## Crystals that contain germanium with their computed effective hole mass and effective electron mass

Listed are 7 crystals that contain germanium together with their effective hole mass and effective electron mass. The numbers come from calculations with LDA, run in GPAW 26.7.0. Structures were relaxed with rev-vdW-DF2 first, and the properties were then calculated on those fixed structures with a different method. Keep in mind that the mean atomic mass is simply worked out from the formula and is not an output of the calculations.

```json
[
  {"crystal": "BaGeF4", "structure": "P4/nmm", "mean atomic mass (u)": 47.7, "hole mass (mₑ)": 2.058, "electron mass (mₑ)": 0.679},
  {"crystal": "GeSnO2", "structure": "Pmc2_1", "mean atomic mass (u)": 55.8, "hole mass (mₑ)": 0.548, "electron mass (mₑ)": 0.413},
  {"crystal": "GeS", "structure": "Pnma", "mean atomic mass (u)": 52.3, "hole mass (mₑ)": 0.416, "electron mass (mₑ)": 0.250},
  {"crystal": "Ge2PBr", "structure": "Pmn2_1", "mean atomic mass (u)": 64.0, "hole mass (mₑ)": 0.409, "electron mass (mₑ)": 0.366},
  {"crystal": "Ge8TeSe5S2", "structure": "Pm", "mean atomic mass (u)": 73.0, "hole mass (mₑ)": 0.404, "electron mass (mₑ)": 0.255},
  {"crystal": "GeSnSeS", "structure": "P2_1/m", "mean atomic mass (u)": 75.6, "hole mass (mₑ)": 0.274, "electron mass (mₑ)": 0.208},
  {"crystal": "Ge2BiSbTe5", "structure": "P3m1", "mean atomic mass (u)": 123.8, "hole mass (mₑ)": 0.061, "electron mass (mₑ)": 0.103}
]
```

The largest effective hole mass in the table belongs to BaGeF4, at 2.058 mₑ. At the other end, Ge2BiSbTe5 has the smallest effective hole mass, at 0.061 mₑ. As a rough rule in this set, the larger the effective hole mass, the lower the mean atomic mass, with some pairs breaking the pattern. GeSnO2 runs against this trend. Its effective hole mass is larger than that of GeS (0.548 mₑ against 0.416 mₑ), yet its mean atomic mass is higher (55.8 u against 52.3 u). Not every crystal here has been made, and these calculations cannot tell which ones can be. Some exist only on paper.